# Crystals with the rock-salt structure that contain oxygen: computed formation energy and mean nearest-neighbour distance

The table lists formation energy and mean nearest-neighbour distance for 9 crystals with the rock-salt structure that contain oxygen, calculated at the SevenNet-l3i5 level with SevenNet 0.13.0.

```
crystal	formation energy (eV/atom)	mean nearest-neighbour distance (Å)
LiO	-1.011	2.03
CuO	-0.420	2.12
MgO	-2.698	2.13
ZnO	-1.297	2.17
CdO	-1.020	2.39
CaO	-2.959	2.42
NdO	-2.732	2.53
SrO	-2.730	2.60
BaO	-2.509	2.81
```

In general, the mean nearest-neighbour distance is smaller where the formation energy is higher. Compare BaO with CaO: the formation energy is −2.509 eV/atom against −2.959 eV/atom, while the mean nearest-neighbour distance is 2.81 Å against 2.42 Å, so the mean nearest-neighbour distance of BaO is larger despite its higher formation energy. The same deviation occurs for CdO and MgO. With a formation energy of −1.020 eV/atom against −2.698 eV/atom, CdO has the higher formation energy, while its mean nearest-neighbour distance (2.39 Å) is larger than that of MgO (2.13 Å).